### Crystals that contain nitrogen and their density, Young's modulus and minimum optical phonon frequency

For each of 7 crystals that contain nitrogen, the density, Young's modulus and minimum optical phonon frequency were calculated using PET-OMat-S as implemented in UPET 0.3.1, and the results are collected in the following table.

```
crystal      structure  density (g/cm³)  Young's modulus (GPa)  min. optical phonon at Γ (cm⁻¹)
TaMoN2          P4/mmm           12.029                  230.8                          -327.21
ZrTi2V2N5           Cm            6.004                  220.2                            76.23
Al2PN              R3m            2.701                  153.6                           157.70
VSnN2F2             Pm            5.298                  133.8                           112.85
Al5Ga3As5N3         Cm            4.156                  102.8                            56.18
GaIn2AsN2         P3m1            6.075                   90.9                            28.64
BaNa2BrN        P4/mmm            3.557                   47.1                            33.47
```

On the whole, the minimum optical phonon frequency tends to be lower where the density is higher. The trend does not hold for ZrTi2V2N5 and BaNa2BrN. The density is higher for ZrTi2V2N5 (6.004 g/cm³) than for BaNa2BrN (3.557 g/cm³), but the minimum optical phonon frequency of ZrTi2V2N5, 76.23 cm⁻¹, is higher than the 33.47 cm⁻¹ of BaNa2BrN. Imaginary phonon frequencies are listed here as negative numbers. Their presence shows that the structure is not stable in the form considered.